## On the c-axis Drude plasma energy and basal-plane product of resistivity and mean free path of crystals that contain molybdenum

The following table lists 18 crystals that contain molybdenum together with their c-axis Drude plasma energy and basal-plane product of resistivity and mean free path, values that were obtained from PBEsol calculations carried out in the unnamed plane-wave code.

```
crystal,structure,c-axis Drude plasma energy (eV),basal-plane product of resistivity and mean free path (×10⁻¹⁶ Ω m²)
TiMoGe,R3m,1.882,21.182
AlRu2Mo3,P4/mmm,3.450,5.801
Pt3Mo,I4/mmm,4.010,7.427
RuMoN,P4/nmm,4.074,5.545
TiWMoC2,R3m,4.192,10.633
MoGe,WC type,4.221,24.235
Ti2Mo3,R-3m,4.800,11.459
Mo2N,rutile,4.896,13.534
Ti3Mo2,R-3m,5.068,10.182
WMoSiB,P3m1,5.291,9.740
WMoSi,R3m,5.714,5.975
AlMo3,P4/mmm,5.770,11.256
TaMo,P4/mmm,5.796,6.776
MoP,WC type,6.129,12.311
Ru3Mo,P-6m2,6.483,5.171
TiAlMo2,P4/mmm,6.771,18.065
TaMo5,P4/mmm,7.257,7.481
MoN,WC type,8.626,6.115
```

No clear relation between the basal-plane product of resistivity and mean free path and the c-axis Drude plasma energy emerges from these results. Of all the crystals listed, MoN shows the highest c-axis Drude plasma energy (8.626 eV), while the lowest c-axis Drude plasma energy belongs to TiMoGe (1.882 eV).